Calculations with SevenNet-l3i5 in SevenNet 0.13.0 gave lattice parameter c and volume per atom for 11 crystals of space group I4_1/a that contain oxygen. The results are listed below.

```
crystal    c (Å)  volume per atom (Å³)
MgCu2O4   9.4291                 10.01
HfGeO4   10.5909                 10.57
ZrTiO4   10.6107                 11.09
ZrSiO4   10.6436                 10.16
LuVO4    11.0377                 11.58
YNbO4    11.1583                 12.86
GdNbO4   11.2906                 13.23
YVO4     11.3308                 12.26
BiVO4    11.7270                 13.15
LaNbO4   11.7536                 14.52
SrMoO4   12.1941                 15.30
```

SrMoO4 has the largest volume per atom in the table, 15.30 Å³. The smallest volume per atom belongs to MgCu2O4, with 10.01 Å³. Where the volume per atom is larger, the lattice parameter c is mostly larger too.

Compare HfGeO4 and ZrSiO4. For HfGeO4, the volume per atom is 10.57 Å³, for ZrSiO4 it is 10.16 Å³. So the volume per atom of HfGeO4 is larger. But the lattice parameter c of HfGeO4, 10.5909 Å, is smaller than that of ZrSiO4, 10.6436 Å. Of the crystals in the table, 3 contain niobium. Mean volume per atom of this group: 13.54 Å³. Mean volume per atom of the others: 11.77 Å³.